Calculated mean nearest-neighbour distance and Young's modulus of crystals that contain zinc

For 10 crystals that contain zinc, the mean nearest-neighbour distance and Young's modulus were calculated with r2SCAN+D3(BJ), using the unnamed plane-wave code, and are collected in the table below.

\begin{tabular}{lrrr}
\hline
crystal & structure & mean nearest-neighbour distance (Å) & Young's modulus (GPa) \\
\hline
MgZnH4O4 & C2/m & 1.19 & 103 \\
ScZn2Ga3O8 & R-3m & 1.98 & 214 \\
NaScZn4N4 & P2/m & 2.06 & 219 \\
ZnSn2O3 & P2\_1/m & 2.06 & 53 \\
Zn3CdS4 & P-43m & 2.36 & 77 \\
Zn3TeS2 & I-4m2 & 2.39 & 81 \\
ZnHgSeS & R3m & 2.44 & 54 \\
ZnCdCl4 & C2/m & 2.50 & 32 \\
ZnI2 & P4\_2/nmc & 2.62 & 22 \\
Zn3CdTe4 & P-43m & 2.66 & 56 \\
\hline
\end{tabular}

Crystals with a larger mean nearest-neighbour distance tend to have a lower Young's modulus, though not without exception. Compare Zn3TeS2 with ZnSn2O3: the mean nearest-neighbour distance is larger for Zn3TeS2 (2.39 Å) than for ZnSn2O3 (2.06 Å), while the Young's modulus of Zn3TeS2 (81 GPa) is higher than that of ZnSn2O3 (53 GPa). This is an exception to the tendency. The highest Young's modulus belongs to NaScZn4N4, at 219 GPa. The lowest Young's modulus belongs to ZnI2, at 22 GPa. Calculations of this kind do not show whether all of these crystals can be made, and some of them exist only on paper.